Calculated Fermi velocity and density of states near the Fermi level of crystals of space group I4/mmm

Listed below are 11 crystals of space group I4/mmm with their Fermi velocity and density of states near the Fermi level, as computed with PW91 in FLEUR. Structural relaxation preceded these calculations and was performed with PBE. The mean atomic mass is not a result of the calculations. It follows from the chemical formula.

```
crystal  mean Fermi velocity (×10⁵ m/s)  mean atomic mass (u)  DOS within 0.2 eV of the Fermi level (states/eV per atom)
TaNbRu2                           4.071                119.00                                                      1.101
TaMo2                             7.863                124.28                                                      0.433
WMo2                              6.986                125.25                                                      0.586
TaGe2                             7.695                108.74                                                      0.287
TiGa3                             5.360                 64.26                                                      0.378
Cu2Rh                             3.177                 76.67                                                      1.075
TaNi2                             4.085                 99.45                                                      0.453
Ni2PdPt                           2.566                104.72                                                      1.495
Pd2Pt                             2.872                135.97                                                      2.083
Si2Sn                            11.753                 58.29                                                      0.469
WGe2                              4.574                109.70                                                      0.301
```

Where the density of states near the Fermi level is higher, the Fermi velocity is mostly lower. Si2Sn departs from this tendency: its density of states near the Fermi level is higher than that of WGe2 (0.469 states/eV per atom against 0.301 states/eV per atom), yet its Fermi velocity is higher (11.753 ×10⁵ m/s against 4.574 ×10⁵ m/s).